Listed below are the distance to the site's neighbours and change in volume per atom of 12 point defects in crystals that contain carbon. All values were calculated with HSE06 using the unnamed code.

```
crystal     crystal structure                      defect  mean distance to neighbours (Å)  change in volume (%)
Si2CN4                   Aea2  Ge-doped, cell of 28 atoms                            1.640                  −1.7
Ta2GaC               P6_3/mmc   W-doped, cell of 32 atoms                            2.139                  −0.4
HfC                 rock salt                     6.25% F                            2.453                   0.5
Cr23C6                  Fm-3m  Mo-doped, cell of 29 atoms                            2.149                   1.9
SiC                       R3m                    3.57% In                            2.115                   1.7
Sc4C3                   I-43d  Pb-doped, cell of 28 atoms                            2.325                   1.9
Ti3AlC                  Pm-3m  Sn-doped, cell of 35 atoms                            2.982                   0.6
Ti10Ga6C                P-31m                      10% Ta                            2.697                   0.6
B13C2                    R-3m                     7.69% N                            1.797                  −4.4
Nb2AlMo2C3           P6_3/mmc                     16.7% P                            2.563                   3.7
WSi4C5                    R3m   P-doped, cell of 40 atoms                            1.821                  −0.7
Mo2C                    P-31m   N-doped, cell of 27 atoms                            2.079                  −0.3
```

The change in volume per atom mostly increases along with the distance to the site's neighbours. This does not hold for HfC with 6.25% F and SiC with 3.57% In. The distance to the site's neighbours of HfC with 6.25% F is larger, 2.453 Å against 2.115 Å, while its change in volume per atom is smaller, 0.5 % against 1.7 %. The change in volume per atom ranges from −4.4 % for B13C2 with 7.69% N to 3.7 % for Nb2AlMo2C3 with 16.7% P. A similar distance to the site's neighbours does not imply a similar change in volume per atom: B13C2 with 7.69% N and P-doped WSi4C5 have 1.797 Å and 1.821 Å but −4.4 % and −0.7 %.